## Progress table: net spin moments per atom of crystals of four elements

The table below lists the net spin moments per atom I have calculated so far for 10 crystals of four elements, using HSEsol in VASP. All structures were relaxed beforehand with PBEsol, and I kept them fixed for the calculations reported here. The mean atomic mass in the table is not a calculated result. It follows directly from the formula of each crystal.

```json
[
  {"crystal": "La2AlFeO6", "structure": "R-3", "mean atomic mass (u)": 45.66, "net moment per atom (μB)": 0.10},
  {"crystal": "SrMnCO2", "structure": "Pmmm", "mean atomic mass (u)": 37.31, "net moment per atom (μB)": 0.00},
  {"crystal": "Hf3Ti2CrN6", "structure": "Pm", "mean atomic mass (u)": 63.94, "net moment per atom (μB)": 0.20},
  {"crystal": "Zr2HfVS8", "structure": "C222", "mean atomic mass (u)": 55.70, "net moment per atom (μB)": 0.08},
  {"crystal": "TiAlSb2O6", "structure": "Pmm2", "mean atomic mass (u)": 41.44, "net moment per atom (μB)": 0.09},
  {"crystal": "Sc2AlFeO6", "structure": "R-3", "mean atomic mass (u)": 26.87, "net moment per atom (μB)": 0.50},
  {"crystal": "AlFeBi2O6", "structure": "R3", "mean atomic mass (u)": 59.68, "net moment per atom (μB)": 0.50},
  {"crystal": "Sc2TiBiO6", "structure": "R3", "mean atomic mass (u)": 44.28, "net moment per atom (μB)": 0.10},
  {"crystal": "MgCdCu2O4", "structure": "Pm", "mean atomic mass (u)": 40.98, "net moment per atom (μB)": 0.25},
  {"crystal": "Sr2FeRuO6", "structure": "P4/mmm", "mean atomic mass (u)": 42.81, "net moment per atom (μB)": 0.75}
]
```

Knowing the mean atomic mass of a crystal here tells me little about its net spin moment per atom. The mean net spin moment per atom differs between the two groups, at 0.46 μB for the 4 crystals that contain iron and 0.12 μB for all others.